For 12 crystals of three elements, the band gaps listed in the table are results of calculations carried out with VASP at the G0W0@PBE level. The geometries entering these calculations stem from an earlier relaxation with r2SCAN+rVV10. Mean atomic masses are included for reference and follow from the formulas rather than from any calculation.

<table>
<tr><th>crystal</th><th>structure</th><th>band gap (eV)</th><th>mean atomic mass (u)</th></tr>
<tr><td>W2TeS3</td><td>P3m1</td><td>0.9</td><td>98.6</td></tr>
<tr><td>AlB2N3</td><td>Fmm2</td><td>4.3</td><td>15.1</td></tr>
<tr><td>Pb2SeS</td><td>P4/nmm</td><td>0.6</td><td>131.4</td></tr>
<tr><td>WTeSe</td><td>P6_3mc</td><td>1.1</td><td>130.1</td></tr>
<tr><td>MgH2O2</td><td>P-3m1</td><td>7.6</td><td>11.7</td></tr>
<tr><td>WMo3S8</td><td>Pmm2</td><td>1.3</td><td>60.7</td></tr>
<tr><td>Mo4Te5S3</td><td>Cm</td><td>0.8</td><td>93.2</td></tr>
<tr><td>GaBN2</td><td>P-6m2</td><td>2.6</td><td>27.1</td></tr>
<tr><td>Ge2SeS</td><td>Pmn2_1</td><td>1.3</td><td>64.1</td></tr>
<tr><td>Ge2Bi2Te5</td><td>P-3m1</td><td>0.9</td><td>133.5</td></tr>
<tr><td>PbICl</td><td>Pnma</td><td>3.5</td><td>123.2</td></tr>
<tr><td>Mo2TeS3</td><td>P3m1</td><td>0.7</td><td>69.3</td></tr>
</table>

The data suggest that the mean atomic mass is generally lower in crystals whose band gap is larger. A counterexample is provided by WTeSe, whose band gap is larger than that of Mo2TeS3 (1.1 eV against 0.7 eV) while its mean atomic mass is higher (130.1 u against 69.3 u). Averaged over the 6 crystals that contain sulfur, the band gap is 0.9 eV, while the other crystals average 3.3 eV. The largest band gap in the set belongs to MgH2O2 (7.6 eV), and the smallest to Pb2SeS (0.6 eV).